Table of shear modulus, transverse speed of sound and elastic constant C44 for crystals of three elements

For 16 crystals of three elements, the shear modulus, transverse speed of sound and elastic constant C44 were calculated with PBEsol, using VASP, and are given below.

| crystal | structure | shear modulus (GPa) | transverse speed of sound (km/s) | C44 (GPa) |
|---|---|---|---|---|
| AlNiPt | I4mm | 74.2 | 2.47 | 117 |
| TaAl2Ru3 | P4/mmm | 124.1 | 3.42 | 108 |
| Cr3InN | Pm-3m | 125.2 | 3.92 | 107 |
| Al5GaN6 | P31m | 117.5 | 5.59 | 106 |
| ZrNi2Si2 | I4/mmm | 88.7 | 3.68 | 104 |
| HfSiO4 | I4_1/a | 119.1 | 3.91 | 102 |
| Cr3AlN | Pm-3m | 117.7 | 4.41 | 88 |
| TaWGe | P3m1 | 65.4 | 2.14 | 79 |
| HfInAu | half-Heusler | 58.4 | 2.16 | 69 |
| ZnNi3C | Pm-3m | 67.5 | 2.88 | 41 |
| LiInGe | half-Heusler | 36.5 | 2.65 | 40 |
| WSeO6 | P4mm | 67.3 | 3.43 | 40 |
| Al3Sb2As | I-4m2 | 31.3 | 2.77 | 40 |
| NbGaC2 | P6_3mc | 58.3 | 3.17 | 36 |
| ZnAlCo | half-Heusler | 34.0 | 2.42 | 30 |
| CsLuF4 | R-3m | 27.1 | 2.09 | 29 |

No crystal in the table had an elastic constant C44 above that of AlNiPt, which was 117 GPa, or below that of CsLuF4, which was 29 GPa. The shear modulus tended to follow the elastic constant C44. Crystals whose elastic constant C44 was higher generally showed a higher shear modulus. The tendency did not hold for AlNiPt and HfSiO4. AlNiPt had an elastic constant C44 of 117 GPa and a shear modulus of 74.2 GPa, while HfSiO4 had 102 GPa and 119.1 GPa, so the higher elastic constant C44 came with the lower shear modulus.